Point defects in crystals that contain oxygen: distance to the site's neighbours and change in volume per atom

The values in this table are calculated distance to the site's neighbours and change in volume per atom for 8 point defects in crystals that contain oxygen, obtained with PET-OMat-S as implemented in UPET 0.3.1.

```
crystal,crystal structure,defect,mean distance to neighbours (Å),change in volume (%)
TiHClO,Pmm2,25% Te,2.54,6.62
WSnO5,C2,"In-doped, cell of 28 atoms",2.17,1.38
RuO2,rutile,25% Zr,2.09,6.65
GeO2,I4_1/amd,"Ga-doped, cell of 30 atoms",1.97,1.10
HfTiO4,P2_1/m,"Zr-doped, cell of 24 atoms",2.04,3.08
Li3PO4,Pmn2_1,"Mg-doped, cell of 32 atoms",1.99,0.52
Ta2O5,Cmmm,10% Cl,2.45,8.90
MgZnO2,P2,12.5% Ga,2.09,1.67
```

TiHClO with 25% Te has the largest distance to the site's neighbours, 2.54 Å, while Ga-doped GeO2 has the smallest, 1.97 Å. The change in volume per atom and the distance to the site's neighbours tend to rise together: a larger change in volume per atom usually goes with a larger distance to the site's neighbours. Zr-doped HfTiO4 departs from this pattern relative to In-doped WSnO5. Its change in volume per atom is larger, 3.08 % against 1.38 %, while its distance to the site's neighbours is smaller, 2.04 Å against 2.17 Å.